Band gaps of crystals of space group Cc

Table 1 lists the band gaps of 10 crystals of space group Cc, calculated at the PBE0@PBE level with GPAW. Each structure had been relaxed with PBE before the present calculations. From the formula alone, the mean atomic mass is fixed, so it is not a computed result.

| crystal | mean atomic mass (u) | band gap (eV) |
|---|---|---|
| InAgTeS | 95.6 | 1.61 |
| In2Se3 | 93.3 | 2.05 |
| In2PbO4 | 71.5 | 4.37 |
| Ga3As2P | 65.0 | 2.11 |
| B3SbAs2 | 50.7 | 2.19 |
| Na3WN3 | 42.1 | 3.51 |
| Ge2CSO | 41.1 | 3.21 |
| B3SbP2 | 36.0 | 2.20 |
| SiGeN2O | 28.9 | 5.96 |
| SiCO4 | 17.3 | 9.22 |

The band gap ranges from 1.61 eV for InAgTeS to 9.22 eV for SiCO4. Crystals with a higher mean atomic mass tend to have a smaller band gap. For In2PbO4 and B3SbP2, the trend does not hold: the mean atomic mass is 71.5 u for In2PbO4 and 36.0 u for B3SbP2, whereas the band gap is 4.37 eV and 2.20 eV, respectively, so the band gap of In2PbO4 is larger.